### Calculated density, density of states near the Fermi level and mean nearest-neighbour distance of crystals of space group P-3m1 that contain phosphorus

The table lists the density, density of states near the Fermi level and mean nearest-neighbour distance of 6 crystals of space group P-3m1 that contain phosphorus, calculated with rev-vdW-DF2 in VASP. Unlike the other columns, the mean atomic mass comes from the formula, not from the calculations.

| crystal | mean atomic mass (u) | density (g/cm³) | DOS within 0.2 eV of the Fermi level (states/eV per atom) | mean nearest-neighbour distance (Å) |
|---|---|---|---|---|
| P | 31.0 | 2.7 | 0.2 | 2.2688 |
| BSbP2 | 48.6 | 4.6 | 0.3 | 2.1254 |
| Al2PN | 24.7 | 3.5 | 0.3 | 2.2123 |
| Ga2PN | 46.1 | 5.7 | 0.3 | 2.3030 |
| In2PN | 68.7 | 6.7 | 0.4 | 2.5068 |
| PbP | 119.1 | 8.2 | 0.6 | 2.7908 |

Of these, PbP has the largest mean nearest-neighbour distance (2.7908 Å) and BSbP2 the smallest mean nearest-neighbour distance (2.1254 Å). As a tendency, the density is higher where the mean nearest-neighbour distance is larger.

The tendency does not hold for P against BSbP2. With a mean nearest-neighbour distance of 2.2688 Å against 2.1254 Å, P still has a density of 2.7 g/cm³, which is lower than the 4.6 g/cm³ of BSbP2. The mean nearest-neighbour distance grows at every step along Al2PN 2.2123 Å, Ga2PN 2.3030 Å, In2PN 2.5068 Å, where one element moves down its group.